Calculated elastic constant C13 and elastic constant C12 for 8 crystals of three elements. Method: r2SCAN+D3(BJ). Code: VASP.

| crystal | structure | C13 (GPa) | C12 (GPa) |
|---|---|---|---|
| TaMoS4 | P-6m2 | 9 | 67 |
| Mg2AsCl | P3m1 | 24 | 40 |
| TiSeS | P-3m1 | 12 | 29 |
| K2GeF6 | P-3m1 | 21 | 28 |
| HfSeS | P-3m1 | 8 | 27 |
| ZrSeS | P-3m1 | 9 | 26 |
| ReTeS | P6_3mc | 29 | 26 |
| Al2TeSe | P3m1 | 9 | 23 |

Elastic constant C13 shows no clear dependence on elastic constant C12 in these rows. Mean elastic constant C12 for the 4 crystals that contain selenium: 26 GPa. For the rest: 40 GPa. The elastic constant C12 of TaMoS4 is the highest here, 67 GPa. That of Al2TeSe is the lowest, 23 GPa. Down the group, elastic constant C12 goes up and down: TiSeS 29 GPa, ZrSeS 26 GPa, HfSeS 27 GPa.